## Calculated volume per atom and elastic constant C11 of crystals of space group P4/mmm

Listed here are 12 crystals of space group P4/mmm with their volume per atom and elastic constant C11, all calculated with SevenNet-0 using SevenNet.

| crystal | volume per atom (Å³) | C11 (GPa) |
|---|---|---|
| LuGaIn2 | 22.7 | 68 |
| TaCo6W | 11.9 | 330 |
| Cs2BaV4O12 | 20.8 | 65 |
| Cr5Ni4Pt | 11.8 | 390 |
| ZrHfGe2O6 | 13.9 | 234 |
| InAg2Au | 18.9 | 107 |
| Y2Al8Co | 18.0 | 115 |
| Sr2SbF | 30.0 | 58 |
| CoRuSi4 | 13.9 | 137 |
| Na6IBrO2 | 20.3 | 67 |
| Tl2BrF | 31.6 | 29 |
| ZrTiPb2O6 | 13.8 | 262 |

- The values of elastic constant C11 span the interval between Tl2BrF, with 29 GPa, and Cr5Ni4Pt, with 390 GPa.
- Where the elastic constant C11 is higher, the volume per atom is generally smaller.
- The tendency does not hold for LuGaIn2 and Cs2BaV4O12. Here the crystal with the higher elastic constant C11, LuGaIn2 (68 GPa against 65 GPa), has the larger volume per atom (22.7 Å³ against 20.8 Å³).